For 10 crystals that contain vanadium we calculated the formation energy, volume per atom and net spin moment per atom with PBE+U, using VASP, and the results are collected in the following table. We list the mean atomic mass for reference. It is worked out from the formula, not from the calculations.

```
crystal,formation energy (eV/atom),volume per atom (Å³),mean atomic mass (u),net moment per atom (μB)
LiVFeF6 (P4_2nm),-3.03,11.91,25.3,0.000
V3BiO4F6 (I4/mmm),-2.58,10.26,38.6,0.000
SrVCuF6 (P-31c),-3.08,15.40,35.1,0.222
VCo2AsO7 (Cm),-1.79,12.43,32.3,0.000
Cs2VW3O12 (Cm),-2.36,15.65,58.9,0.056
Na6VMn2F18 (P-3m1),-2.90,13.84,23.7,0.259
VFeSnO6 (P4_2nm),-2.00,11.18,35.7,0.000
Ba4SrV5O14 (P-3m1),-2.85,14.92,46.5,0.208
NaV2CrO6 (Cmm2),-2.25,13.58,27.3,0.500
V2Zn3O8 (Cmce),-2.08,11.71,32.8,0.000
```

As a rule of thumb for this table, the net spin moment per atom is larger in crystals whose volume per atom is larger. Not every pair fits. Cs2VW3O12 has a volume per atom of 15.65 Å³ and NaV2CrO6 one of 13.58 Å³, so the volume per atom of Cs2VW3O12 is larger, but the net spin moment per atom of Cs2VW3O12 is smaller: 0.056 μB, compared with 0.500 μB for NaV2CrO6.

These calculations say nothing about whether every crystal here can be synthesised. Some of them are known only from calculations.